Calculated lattice parameter a, Fermi velocity and formation energy of crystals with the Heusler structure

For 9 crystals with the Heusler structure, the table gives the lattice parameter a, Fermi velocity and formation energy. These are calculated values, obtained with LDA in VASP 6.6.1. Note the difference in origin: the mean atomic mass follows from the formula, while the other values were calculated.

```
crystal   a (Å)  mean atomic mass (u)  mean Fermi velocity (×10⁵ m/s)  formation energy (eV/atom)
Co2CuSn  5.7997                  75.0                           2.650                     −0.0112
Ta2GaMo  6.3423                 131.9                           2.778                     −0.0008
Ti2MnCr  5.8639                  50.7                           3.398                     −0.0981
Al2CoIr  5.8041                  76.3                           3.518                     −0.8275
VAlOs2   5.9557                 114.6                           3.577                     −0.4599
AlOs2Mo  6.0772                 125.8                           3.639                     −0.1371
Al2PtIr  6.0301                 110.3                           5.117                     −0.8963
TiNbMo2  6.2775                  83.2                           5.274                     −0.1180
ZrNi2Sb  6.1877                  82.6                           6.177                     −0.4877
```

The lattice parameter a ranges from 5.7997 Å for Co2CuSn up to 6.3423 Å for Ta2GaMo. There is a tendency for the mean atomic mass and the lattice parameter a to rise together: crystals with a higher mean atomic mass usually have a larger lattice parameter a. One exception: VAlOs2 has a higher mean atomic mass than ZrNi2Sb (114.6 u against 82.6 u), while its lattice parameter a is smaller (5.9557 Å against 6.1877 Å). Compare also AlOs2Mo with TiNbMo2: with 125.8 u against 83.2 u, the mean atomic mass of AlOs2Mo is higher, and still the lattice parameter a of AlOs2Mo is smaller, at 6.0772 Å against 6.2775 Å for TiNbMo2. The mean lattice parameter a is 6.2323 Å for the 3 crystals that contain molybdenum and 5.9402 Å for all the others.